Films with (001) faces: maximum atomic spin moment and density of states near the Fermi level

For 10 films with (001) faces we tabulate the maximum atomic spin moment and density of states near the Fermi level. These are computed results, obtained with PBEsol using VASP 6.6.1. Before these calculations, the structures were relaxed using PBE, which is not the method used for the values here.

```
crystal        crystal structure                     film  max. spin moment of an atom (μB)  DOS within 0.2 eV of the Fermi level (states/eV per atom)
InNi2(001)                     –   7 Å, Ni at the surface                               0.2                                                        1.1
NiRh2(001)                     –  12 Å, Ni at the surface                               0.7                                                        1.7
Sr2VO4(001)               I4/mmm                   12.8 Å                               0.7                                                        0.4
Cr5Co2(001)                    –  10 Å, Co at the surface                               1.0                                                        1.0
VO2(001)                  rutile                    5.7 Å                               1.1                                                        0.5
Co2Ir(001)                  C2/c                   10.4 Å                               1.7                                                        1.4
SrCdFeO4(001)                  –  12 Å, Cd at the surface                               2.7                                                        0.3
MnSi(001)                  P2_13                    9.1 Å                               2.8                                                        0.6
FeRh2(001)                     –  12 Å, Fe at the surface                               3.0                                                        1.6
Cr3S4(001)                  C2/m                   16.2 Å                               3.1                                                        0.4
```

The largest maximum atomic spin moment in the table belongs to Cr3S4(001), at 3.1 μB, and the smallest to InNi2(001), at 0.2 μB. Knowing the density of states near the Fermi level of a crystal here tells us little about its maximum atomic spin moment.